Each row holds one of 14 zirconium-doped crystals, with its substitution energy and density of states near the Fermi level as calculated by PBE in CP2K.

| crystal | crystal structure | defect | substitution energy (eV) | DOS within 0.4 eV of the Fermi level (states/eV per atom) |
|---|---|---|---|---|
| Nb | bcc | Zr-doped, cell of 32 atoms | 0.303 | 1.4 |
| Sc3Ta3Cd2 | P-4m2 | Zr-doped, cell of 32 atoms | -0.257 | 0.9 |
| SrNbRu2Si2 | P4mm | Zr-doped, cell of 24 atoms | -1.420 | 0.8 |
| La3ScGe3 | P-6m2 | Zr-doped, cell of 28 atoms | 0.870 | 0.7 |
| Hf3Ge2 | P4/mbm | Zr-doped, cell of 30 atoms | -0.139 | 0.6 |
| Hf5Sb4 | P6_3/mcm | Zr-doped, cell of 36 atoms | -0.438 | 0.6 |
| Ti6Al16Ir7 | Fm-3m | Zr-doped, cell of 29 atoms | -0.511 | 0.5 |
| TiSi | Pnma | Zr-doped, cell of 32 atoms | -0.109 | 0.4 |
| Hf2TiN3 | I4/mmm | Zr-doped, cell of 30 atoms | 0.217 | 0.4 |
| TiTaWC3 | I4mm | Zr-doped, cell of 30 atoms | -0.038 | 0.3 |
| LiTiO2 | I4_1/amd | Zr-doped, cell of 32 atoms | 0.112 | 0.3 |
| HfTiSi4 | Amm2 | Zr-doped, cell of 54 atoms | -0.128 | 0.3 |
| TiSe2 | – | Zr-doped, sheet, cell of 36 atoms | -0.522 | 0.3 |
| WSiGe | Pmmn | Zr-doped, cell of 24 atoms | -0.983 | 0.3 |

In these data, the density of states near the Fermi level does not follow the substitution energy in any clear way. Zr-doped SrNbRu2Si2 shows the lowest substitution energy (-1.420 eV), while Zr-doped La3ScGe3 shows the highest (0.870 eV).

The defects are neutral, and their energies refer to atoms exchanged with the pure elements.